Crystals that contain titanium: elastic constant C33, longitudinal speed of sound, c-axis thermal expansion coefficient at 300 K and shear modulus

Below are the elastic constant C33, longitudinal speed of sound, c-axis thermal expansion coefficient at 300 K and shear modulus of 7 crystals that contain titanium. Each value comes from a PBEsol calculation carried out in VASP 6.6.1.

```
crystal   structure  C33 (GPa)  longitudinal speed of sound (km/s)  c-axis thermal expansion coefficient at 300 K (×10⁻⁶/K)  shear modulus (GPa)
NaTiS2         R-3m        112                                 6.2                                                    14.82                42.18
TiAs      NiAs type        210                                 6.1                                                    12.78                68.71
TiAlRhRu       P4mm        403                                 6.6                                                     7.80               109.00
TiS         WC type        354                                 8.1                                                     6.73               112.21
Ti2TaC2N      P-3m1        546                                 8.2                                                     6.17               213.45
TiTa3C4      P4/mmm        698                                 7.1                                                     4.66               224.93
TiSi3C4        P3m1        450                                 9.8                                                     2.95                91.10
```

At 698 GPa, the elastic constant C33 of TiTa3C4 is the highest in the table. At the other end stands NaTiS2, whose elastic constant C33 of 112 GPa is the lowest. Crystals with a higher elastic constant C33 tend to have a higher shear modulus as well. One exception is TiSi3C4, which has a higher elastic constant C33 than TiS (450 GPa against 354 GPa) but a lower shear modulus (91.10 GPa against 112.21 GPa).